**Defect formation energy and outward shift of the neighbours for a set of point defects in crystals that contain carbon**

In UPET 0.3.1, we ran PET-OMAD-S calculations on 10 point defects in crystals that contain carbon. The table holds the resulting defect formation energy and outward shift of the neighbours.

| crystal | crystal structure | defect | defect formation energy (eV) | mean outward shift of neighbours (Å) |
|---|---|---|---|---|
| Nb2CN | R-3m | C-on-N antisite, cell of 28 atoms | 1.351 | -0.05 |
| Nb2AlC | P6_3/mmc | Al-on-C antisite, −0.75% biaxial strain in the (0001) plane, cell of 32 atoms | 5.615 | 0.18 |
| HfTiCN | R-3m | N-on-C antisite, cell of 32 atoms | -2.150 | 0.01 |
| HfTaC2 | R-3m | C vacancy (next to 6 Hf), cell of 31 atoms | 1.753 | 0.05 |
| Ti3TlC | Pm-3m | Tl vacancy, cell of 34 atoms | 2.842 | -0.04 |
| Ti2CN | R-3m | C vacancy, cell of 31 atoms | 1.200 | 0.07 |
| Ta2NbC3 | P-6m2 | Nb vacancy, cell of 35 atoms | 5.155 | 0.05 |
| TiTaC2 | P4/mmm | Ti vacancy, cell of 31 atoms | 6.499 | 0.04 |
| Ta3NbC4 | P4/mmm | Ta vacancy (site 2 of 2), cell of 31 atoms | 4.344 | 0.00 |
| HfTa2NbC4 | P2/m | C vacancy (next to 1 Hf, 2 Nb and 3 Ta), cell of 31 atoms | 0.586 | 0.08 |

The largest outward shift of the neighbours in the table belongs to the Al-on-C antisite in Nb2AlC and the smallest outward shift of the neighbours to the C-on-N antisite in Nb2CN. For these crystals, knowing the defect formation energy tells you little about the outward shift of the neighbours. The defects are neutral, and their energies are given for atoms exchanged with the pure elements.